# Crystals that contain yttrium and their calculated minimum direct gaps

The following values of minimum direct gaps were obtained from HSE06@PBE calculations in GPAW 26.7.0 for 13 crystals that contain yttrium. Before these calculations, the structures were relaxed with PBE. The mean atomic mass follows from the chemical formula alone and is not a result of the calculations.

| crystal | structure | minimum direct gap (eV) | mean atomic mass (u) |
|---|---|---|---|
| Ba2YInTe5 | Cmc2_1 | 1.35 | 124.04 |
| YGaAs2 | P3m1 | 0.82 | 77.12 |
| LaYBr3Cl3 | P-6 | 5.68 | 71.73 |
| CsYSO | Pmm2 | 2.40 | 67.47 |
| Sr2YSbO6 | I4/m | 5.42 | 48.19 |
| Y2O3 | P-3m1 | 6.07 | 45.16 |
| Y2O3 | Pbcn | 6.15 | 45.16 |
| LaYMgO4 | I4mm | 4.70 | 45.16 |
| LuYAl2O6 | R3 | 7.08 | 41.38 |
| KYO2 | R-3m | 5.70 | 40.00 |
| YAl2InN4 | Cm | 2.85 | 39.21 |
| Y2SiGeO7 | Cm | 6.17 | 35.50 |
| LiYF4 | R-3m | 8.94 | 28.64 |

The largest minimum direct gap in the table belongs to LiYF4, at 8.94 eV, and the smallest to YGaAs2, at 0.82 eV. The minimum direct gap broadly runs against the mean atomic mass: where the mean atomic mass is higher, the minimum direct gap is mostly smaller.

An exception is found in Y2O3 (P-3m1) and YAl2InN4: although the mean atomic mass of Y2O3 (P-3m1) is higher (45.16 u against 39.21 u), its minimum direct gap is larger than that of YAl2InN4 (6.07 eV against 2.85 eV). A further exception is LaYBr3Cl3. Its mean atomic mass of 71.73 u is higher than the 45.16 u of LaYMgO4, yet its minimum direct gap, 5.68 eV, is larger than that of LaYMgO4 (4.70 eV).